Here we turn to 9 crystals of space group Fm-3m. Their band gap and density, as calculated with r2SCAN in VASP, are listed in the table that follows. We should add that the mean atomic mass does not come from the calculations, since it is fixed by the chemical formula alone.

| crystal | mean atomic mass (u) | band gap (eV) | density (g/cm³) |
|---|---|---|---|
| Ba2ZnReO6 | 62 | 0.0 | 7.7 |
| TiMo3 | 84 | 0.0 | 8.9 |
| Na2PbClF6 | 40 | 0.0 | 3.2 |
| ScTaGe2O6 | 47 | 1.9 | 6.0 |
| K3MoF6 | 33 | 2.3 | 3.0 |
| AuBi3 | 206 | 0.0 | 12.3 |
| Na3Bi | 69 | 0.3 | 4.2 |
| La2TiAlSe6 | 83 | 0.0 | 5.7 |
| ScPb2SbO6 | 68 | 3.2 | 8.4 |

We can see a general tendency here: where the density is higher, the mean atomic mass is mostly higher as well. Ba2ZnReO6 is one case that doesn't fit. Its density of 7.7 g/cm³ is higher than the 4.2 g/cm³ of Na3Bi. Its mean atomic mass of 62 u is lower than the 69 u of Na3Bi.

Here Na3Bi is less dense than Ba2ZnReO6 in spite of its heavier atoms. The explanation is the volume per atom, 27.5 Å³ for Na3Bi against 13.4 Å³ for Ba2ZnReO6, since density is the mean atomic mass divided by this volume. The crystals ScPb2SbO6 and La2TiAlSe6 also go against the tendency. With 8.4 g/cm³ against 5.7 g/cm³, ScPb2SbO6 has the higher density of the two, but its mean atomic mass (68 u) is lower than the 83 u of La2TiAlSe6. Although the atoms of La2TiAlSe6 are heavier, it is the less dense of the two, because they take up more room: 24.0 Å³ per atom against 13.4 Å³ for ScPb2SbO6. Since density is the mean atomic mass divided by the volume per atom, this larger volume accounts for the result. In the table, AuBi3 has the highest density and K3MoF6 the lowest, with values of 12.3 g/cm³ and 3.0 g/cm³ respectively.